Calculated band gap and density for crystals of space group C2

For 17 crystals of space group C2, the band gap and density were calculated with PBEsol using VASP, and the results are collected below. Keep in mind that the mean atomic mass comes straight from the formula, not from the calculations.

| crystal | mean atomic mass (u) | band gap (eV) | density (g/cm³) |
|---|---|---|---|
| Tc2N3F3 | 36.6 | 0.0 | 5.02 |
| ZnCuAgSnSe4 | 83.9 | 0.0 | 5.77 |
| LuScTa2O8 | 59.2 | 3.7 | 8.67 |
| LaY3Te4O4 | 81.7 | 0.0 | 6.50 |
| Ni4WMo3S16 | 50.8 | 0.0 | 5.35 |
| AuSbP2O7 | 44.8 | 1.9 | 5.52 |
| ZnCdCu4Ge2Te8 | 99.9 | 0.0 | 6.06 |
| Cu2Ag4AsPSe8 | 81.0 | 0.0 | 5.80 |
| AlGaIn2As2P2 | 67.3 | 0.8 | 4.66 |
| CdAu10Sn | 183.4 | 0.0 | 17.30 |
| Mg3Zn3In4N8 | 46.7 | 0.0 | 5.71 |
| SiGe2S6 | 40.6 | 1.6 | 3.06 |
| CdPb2Te3 | 151.6 | 0.6 | 7.65 |
| Zr3Hf3O2 | 105.1 | 0.0 | 10.25 |
| InAu10Bi | 191.1 | 0.0 | 17.45 |
| Zn2GePbAs4 | 88.8 | 0.0 | 6.05 |
| Mg2ZnCdO4 | 36.3 | 1.8 | 5.79 |

In general, where the mean atomic mass is higher, the density is higher too, with some exceptions. AlGaIn2As2P2 does not fit this tendency. Its mean atomic mass is higher than that of Mg2ZnCdO4 (67.3 u against 36.3 u), yet its density is lower (4.66 g/cm³ against 5.79 g/cm³). Although the atoms in AlGaIn2As2P2 weigh more on average than those in Mg2ZnCdO4, AlGaIn2As2P2 has the lower density. Each atom in AlGaIn2As2P2 occupies 23.979 Å³, compared with 10.415 Å³ in Mg2ZnCdO4, and because density is mean atomic mass divided by volume per atom, the larger volume decides the matter. For the 3 crystals that contain gold, the mean density is 13.42 g/cm³, while the other crystals average 6.17 g/cm³. The density ranges from 3.06 g/cm³ for SiGe2S6 up to 17.45 g/cm³ for InAu10Bi.